**Maximum atomic spin moment and density of states near the Fermi level in a set of point defects in crystals that contain vanadium**

This entry holds the maximum atomic spin moment and density of states near the Fermi level of 10 point defects in crystals that contain vanadium, as calculated with PBE in CP2K. Before these calculations, all structures were relaxed with PBE+D3(BJ).

```
crystal   crystal structure                                                                        defect  max. spin moment of an atom (μB)  DOS within 0.4 eV of the Fermi level (states/eV per atom)
VMoS4                 P-6m2                                                    Nb-doped, cell of 24 atoms                             0.986                                                       0.39
VWMo2Se8              P-6m2                                                  Mo vacancy, cell of 35 atoms                             1.107                                                       0.41
TaVSe4                P-6m2  V-on-Ta antisite, −0.8% biaxial strain in the (0001) plane, cell of 24 atoms                             1.392                                                       0.50
NbVW2S8                Pmm2                                     S vacancy (site 4 of 4), cell of 23 atoms                             0.000                                                       0.23
VWSe2S2               P-6m2                                                    Sb-doped, cell of 24 atoms                             0.802                                                       0.35
VWS4                  P-6m2                                                    Ga-doped, cell of 24 atoms                             1.069                                                       0.34
VWO4                  P-6m2                                                    As-doped, cell of 24 atoms                             0.653                                                       0.35
VWSeS3                 P3m1                                             S-on-W antisite, cell of 24 atoms                             0.917                                                       0.45
NbVSe4                P-6m2                                                    Mo-doped, cell of 24 atoms                             1.135                                                       0.52
VReS4                 P-6m2                                                                        25% Sb                             0.626                                                       0.40
```

Mo-doped NbVSe4 has the highest density of states near the Fermi level here, at 0.52 states/eV per atom, and the S vacancy in NbVW2S8 the lowest, at 0.23 states/eV per atom. Broadly, a larger maximum atomic spin moment comes with a higher density of states near the Fermi level in this table, although the pattern is not strict. Compare Ga-doped VWS4 and VReS4 with 25% Sb: maximum atomic spin moment 1.069 μB and 0.626 μB, density of states near the Fermi level 0.34 states/eV per atom and 0.40 states/eV per atom. Here the crystal with the larger maximum atomic spin moment has the lower density of states near the Fermi level, against the trend. The 5 crystals that contain selenium have a mean density of states near the Fermi level of 0.45 states/eV per atom, the others one of 0.34 states/eV per atom.